**Computed electron affinity, ionisation energy and band gap of selected films with (110) faces**

For 15 films with (110) faces, electron affinity, ionisation energy and band gap were computed at the r2SCAN level using VASP and are summarized in the table. The calculations used structures relaxed at the PBEsol level.

| crystal | crystal structure | film | electron affinity (eV) | ionisation energy (eV) | band gap (eV) |
|---|---|---|---|---|---|
| Sn4Pb2Te3Se3(110) | P2/m | 11.3 Å | 4.2 | 4.615 | 0.37 |
| LaSb(110) | rock salt | 4.6 Å | 3.0 | 4.033 | 1.05 |
| GaP(110) | zinc blende | 3.8 Å | 3.7 | 5.795 | 2.09 |
| Ta2O5(110) | Cmmm | 11.1 Å | 4.0 | 6.814 | 2.84 |
| CaSO4(110) | F-43m | 9.0 Å | 2.1 | 6.969 | 4.86 |
| GaSb(110) | zinc blende | 17.3 Å | 4.0 | 4.650 | 0.68 |
| InP(110) | zinc blende | 6.2 Å | 4.6 | 5.392 | 0.81 |
| La2YCu3O6(110) | C2/m | 10.8 Å | 1.3 | 3.928 | 2.59 |
| CsKS(110) | half-Heusler | 8.2 Å | 1.3 | 3.349 | 2.10 |
| YbH2(110) | Pnma | 8.9 Å | 1.6 | 5.070 | 3.48 |
| InAlN2(110) | I-42d | 10.0 Å | 4.1 | 5.508 | 1.38 |
| HfSnS4(110) | Imma | 10.2 Å | 5.1 | 6.455 | 1.41 |
| SnC(110) | zinc blende | 3.6 Å, H-capped | 1.8 | 5.133 | 3.32 |
| Al2SbAs(110) | – | 9 Å, As at the surface | 4.2 | 5.238 | 1.06 |
| CdS(110) | rock salt | 17.2 Å | 4.8 | 5.138 | 0.33 |

Crystals with a larger band gap tend to have a smaller electron affinity. Compared with GaSb(110), HfSnS4(110) has a larger band gap (1.41 eV against 0.68 eV), while its electron affinity is larger (5.1 eV against 4.0 eV). Despite similar band gap (2.09 eV for GaP(110), 2.10 eV for CsKS(110)), the electron affinity differs markedly: 3.7 eV against 1.3 eV.